Computed effective hole mass, band gap and effective electron mass of crystals of four elements

Calculations with PBEsol in Quantum ESPRESSO supply the effective hole mass, band gap and effective electron mass of 12 crystals of four elements, and the table collects the results. Mean atomic mass is included for comparison, but it comes from the formula and not from the calculations.

| crystal | hole mass (mₑ) | band gap (eV) | electron mass (mₑ) | mean atomic mass (u) |
|---|---|---|---|---|
| Li4SiGeO6 (Cm) | 2.6 | 4.2 | 0.57 | 19 |
| La2ScInO6 (R3) | 1.6 | 4.1 | 0.65 | 53 |
| Al6GaBN8 (Pm) | 0.8 | 3.7 | 0.34 | 22 |
| AlCuSi2O6 (C2/c) | 4.4 | 2.6 | 0.67 | 24 |
| Mg3CdH6F2 (Amm2) | 0.9 | 2.6 | 0.51 | 19 |
| Cs3TaNb2O9 (P4mm) | 1.6 | 1.6 | 0.48 | 61 |
| Al3GaIn8P12 (P1) | 0.2 | 1.1 | 0.10 | 60 |
| Al2GaIn2N5 (I-4m2) | 0.4 | 1.0 | 0.16 | 42 |
| Mg2Cd3TeS4 (I-4m2) | 0.5 | 0.8 | 0.15 | 64 |
| Sc2AlGaS6 (Cm) | 1.3 | 0.6 | 0.40 | 38 |
| Ga2In2AsP3 (Amm2) | 0.1 | 0.6 | 0.06 | 67 |
| CsNa2CuS2 (P4mm) | 1.1 | 0.5 | 0.21 | 51 |

If we order the crystals by effective electron mass, we see that those with a larger effective electron mass mostly also have a larger effective hole mass, though not in every case. A counterexample is provided by Mg3CdH6F2, whose effective electron mass of 0.51 mₑ is larger than the 0.40 mₑ of Sc2AlGaS6, while its effective hole mass (0.9 mₑ) is nevertheless smaller than the 1.3 mₑ of Sc2AlGaS6. A mean effective electron mass of 0.59 mₑ is found for the 4 crystals that contain oxygen, against 0.24 mₑ for all the rest. When band gaps are calculated with PBEsol, they are usually smaller than the measured gaps.